Point defects in crystals that contain titanium compared by density of states near the Fermi level and maximum shift of a host atom

Calculations with PBE in VASP 6.6.1 give the density of states near the Fermi level and maximum shift of a host atom of 10 point defects in crystals that contain titanium, collected in the table below.

\begin{tabular}{lrrrr}
\hline
crystal & crystal structure & defect & DOS within 0.4 eV of the Fermi level (states/eV per atom) & max. shift of a host atom (Å) \\
\hline
TiCoNiSi6 & P3m1 & Ti vacancy, cell of 35 atoms & 0.321 & 0.070 \\
Hf2TiWSi8 & C222 & C interstitial, cell of 25 atoms & 0.317 & 0.412 \\
Ti3IrSi4 & Pm & Ti vacancy (site 1 of 3), cell of 31 atoms & 0.559 & 0.244 \\
ZrHfTi2N4 & I-4m2 & N vacancy (next to 2 Hf, 3 Ti and 1 Zr), cell of 31 atoms & 0.428 & 0.086 \\
TiBe12 & I4/mmm & Be vacancy (14-fold site), cell of 51 atoms & 0.229 & 0.099 \\
TiAl6W & C2/m & N interstitial, cell of 25 atoms & 0.359 & 0.092 \\
TiIr2RuO8 & Cmm2 & Ti-on-Ir antisite (site 2 of 2), cell of 24 atoms & 0.487 & 0.061 \\
Hf2TiCN2 & P3m1 & Hf-on-Ti antisite (next to 6 N), cell of 36 atoms & 0.279 & 0.046 \\
TiNiSi2 & P4/mmm & Ni vacancy, cell of 31 atoms & 0.493 & 0.314 \\
Ti4Cr2CN & P-3m1 & C vacancy, cell of 31 atoms & 0.856 & 0.075 \\
\hline
\end{tabular}

Set side by side, the densities of states near the Fermi level and maximum shifts of a host atom in the table do not follow each other in any obvious way. Although the Ti vacancy in TiCoNiSi6 and the C interstitial in Hf2TiWSi8 share nearly the same density of states near the Fermi level (0.321 states/eV per atom and 0.317 states/eV per atom), they differ clearly in maximum shift of a host atom, with 0.070 Å and 0.412 Å.